Computed volume per atom, effective electron mass and formation energy for crystals that contain silicon

Calculations with PBE+D3, run in SIESTA 5.4.2, provide the volume per atom, effective electron mass and formation energy of the 9 crystals that contain silicon below.

```
crystal            volume per atom (Å³)  electron mass (mₑ)  formation energy (eV/atom)
Cd4SiSnO8 (P2/m)                  12.15                0.15                       -1.68
Mg3Si2SnN6 (P31m)                 11.98                0.21                       -0.88
MgZnSiO4 (Imma)                    9.76                0.32                       -2.42
Si3GeAs4O2 (P1)                   20.42                0.32                       -0.60
MgZnSiGeO6 (R3)                    9.65                0.32                       -2.30
Si3SnO8 (P2)                       8.93                0.35                       -2.33
Si2SnS6 (C2)                      23.62                0.49                       -0.65
Si2SnS3O3 (P1)                    19.01                0.52                       -1.45
SiCO4 (C222_1)                     9.89                0.77                       -1.84
```

As a rule, the volume per atom is larger where the formation energy is higher, with some exceptions. Against the trend, the volume per atom of Mg3Si2SnN6 is smaller than that of Cd4SiSnO8, 11.98 Å³ against 12.15 Å³, although its formation energy is higher, -0.88 eV/atom against -1.68 eV/atom. The mean volume per atom is 10.46 Å³ for the 3 crystals that contain magnesium and 15.67 Å³ for all other entries.